Take 7 crystals of space group I-42m. Their band gaps were worked out with PBEsol in GPAW, and that is what the table shows. All crystal structures had been relaxed with r2SCAN before these calculations were run. Keep in mind that the mean atomic mass is fixed by the formula and isn't calculated.

```json
[
  {"crystal": "CdCu2SnSe4", "band gap (eV)": 0.00, "mean atomic mass (u)": 84.3},
  {"crystal": "NbCu3Te4", "band gap (eV)": 0.00, "mean atomic mass (u)": 99.2},
  {"crystal": "TiCdCu2Se4", "band gap (eV)": 0.42, "mean atomic mass (u)": 75.4},
  {"crystal": "Zn2InCuS4", "band gap (eV)": 0.73, "mean atomic mass (u)": 54.7},
  {"crystal": "Ti2InAgO6", "band gap (eV)": 1.00, "mean atomic mass (u)": 41.4},
  {"crystal": "Zn2GaCuS4", "band gap (eV)": 1.20, "mean atomic mass (u)": 49.0},
  {"crystal": "Zn2AlCuS4", "band gap (eV)": 1.58, "mean atomic mass (u)": 43.7}
]
```

If you sort by mean atomic mass, the band gaps tend to drop as you go, so a higher mean atomic mass mostly goes with a smaller band gap. The tendency does not hold for every pair. Zn2GaCuS4 has the higher mean atomic mass (49.0 u against 41.4 u for Ti2InAgO6), yet its band gap of 1.20 eV is larger than that of Ti2InAgO6, at 1.00 eV. Take Zn2AlCuS4 1.58 eV, Zn2GaCuS4 1.20 eV, Zn2InCuS4 0.73 eV: only one element changes, down its group, and the band gap drops steadily along the way.